# Results for crystals of space group P6_3/mcm: formation energy, lattice parameter c and density

Here I collect 9 crystals of space group P6_3/mcm together with their formation energy, lattice parameter c and density. All values come from my own rev-vdW-DF2 calculations in VASP.

| crystal | formation energy (eV/atom) | c (Å) | density (g/cm³) |
|---|---|---|---|
| FeCl3 | −0.824 | 5.54 | 3.21 |
| CoCl3 | −0.775 | 5.61 | 3.24 |
| CoBr3 | −0.617 | 5.91 | 4.91 |
| B2SbN3 | −0.404 | 6.17 | 4.74 |
| HfCl3 | −1.862 | 5.95 | 4.63 |
| Ga2InN3 | 0.040 | 7.19 | 4.77 |
| InB2N3 | −0.573 | 7.05 | 4.05 |
| AlB2N3 | −1.123 | 6.90 | 2.28 |
| ScB2N3 | −1.041 | 7.77 | 2.27 |

If we sort the table by lattice parameter c, FeCl3 comes at one end with 5.54 Å and ScB2N3 at the other with 7.77 Å. Here formation energy and lattice parameter c do not follow each other in any obvious way. Of the crystals in the table, 5 contain nitrogen. Their mean lattice parameter c is 7.02 Å, against 5.75 Å for the remaining ones.